### Calculated density and maximum zone-centre phonon frequency without LO shift of crystals that contain bismuth

We begin with a table of 11 crystals that contain bismuth and their density and maximum zone-centre phonon frequency without LO shift. The values come from calculations with MACE-MPA-0+D3(BJ), carried out in MACE. The column with the mean atomic mass is not calculated. Its values follow from the formula of each crystal.

| crystal | structure | mean atomic mass (u) | density (g/cm³) | max. phonon at Γ, no LO shift (cm⁻¹) |
|---|---|---|---|---|
| LiHfTiBiO6 | F-43m | 53.83 | 7.12 | 891 |
| NaBiO3 | R3c | 55.99 | 6.93 | 671 |
| Sr2TaBiO6 | I4/m | 66.12 | 7.33 | 747 |
| Al2In2Bi3P | Pmm2 | 117.69 | 6.28 | 375 |
| NaHfTiBiO6 | F-43m | 55.43 | 7.30 | 880 |
| Bi4Sb2Se3 | P-3m1 | 146.26 | 8.18 | 145 |
| Ba2TaBiO6 | R-3 | 76.06 | 7.87 | 742 |
| KHfTiBiO6 | F-43m | 57.04 | 7.41 | 847 |
| BiTeCl | P6_3mc | 124.01 | 6.32 | 215 |
| Ba2TaBiO6 | P2_1/c | 76.06 | 7.95 | 728 |
| CuBiTeCl2 | Cmcm | 94.21 | 6.29 | 287 |

There is a tendency in the table for the maximum zone-centre phonon frequency without LO shift to be lower where the mean atomic mass is higher. We should not read too much into this tendency. For Sr2TaBiO6 the mean atomic mass is 66.12 u and for NaBiO3 it is 55.99 u, so Sr2TaBiO6 has the higher mean atomic mass. Its maximum zone-centre phonon frequency without LO shift, however, is higher, at 747 cm⁻¹ against 671 cm⁻¹. On average, the maximum zone-centre phonon frequency without LO shift is 787 cm⁻¹ for the 7 crystals that contain oxygen and 256 cm⁻¹ for the rest.